This table contains 14 iron-doped crystals together with their distance to the site's neighbours, change in volume per atom and density of states near the Fermi level. None of the values were taken from elsewhere, since I calculated all of them with r2SCAN in VASP 6.6.1.

```
crystal	crystal structure	defect	mean distance to neighbours (Å)	change in volume (%)	DOS within 0.4 eV of the Fermi level (states/eV per atom)
W3MoSi8	Cmmm	Fe-doped, cell of 36 atoms	2.578	-0.7	0.105
WSi2	I4/mmm	Fe-doped, cell of 27 atoms	2.580	-0.9	0.115
CoNi2Si6	Immm	Fe-doped, cell of 36 atoms	2.291	0.1	0.153
AlB2	P6/mmm	Fe-doped, cell of 24 atoms	2.337	-2.4	0.158
Mg3CuO4	Pm-3m	Fe-doped, cell of 32 atoms	2.084	1.0	0.201
RuB2	Pmmn	Fe-doped, cell of 24 atoms	2.126	-1.8	0.253
Re2C	P6_3/mmc	Fe-doped, cell of 24 atoms	2.083	-1.3	0.287
Al3NiPt	P3m1	Fe-doped, cell of 30 atoms	2.543	-1.3	0.296
CrCo2Si	Heusler	Fe-doped, cell of 32 atoms	2.398	0.1	0.396
TiH2	fluorite	Fe-doped, cell of 24 atoms	1.865	-1.7	0.423
HfCo2	cubic Laves	Fe-doped, cell of 24 atoms	2.422	0.5	0.752
NbCr2	cubic Laves	Fe-doped, cell of 24 atoms	2.438	-0.6	1.109
Zr2Rh	I4/mcm	Fe-doped, cell of 24 atoms	2.750	-0.3	1.125
Nb	bcc	Fe-doped, cell of 32 atoms	2.750	-1.4	1.277
```

Of all the crystals in the table, Fe-doped Nb has the highest density of states near the Fermi level (1.277 states/eV per atom) and Fe-doped W3MoSi8 the lowest (0.105 states/eV per atom). For these crystals, knowing the density of states near the Fermi level does not tell me much about the distance to the site's neighbours. For the 4 crystals that contain silicon, I got a mean density of states near the Fermi level of 0.192 states/eV per atom, compared with 0.588 states/eV per atom for all other crystals in the table.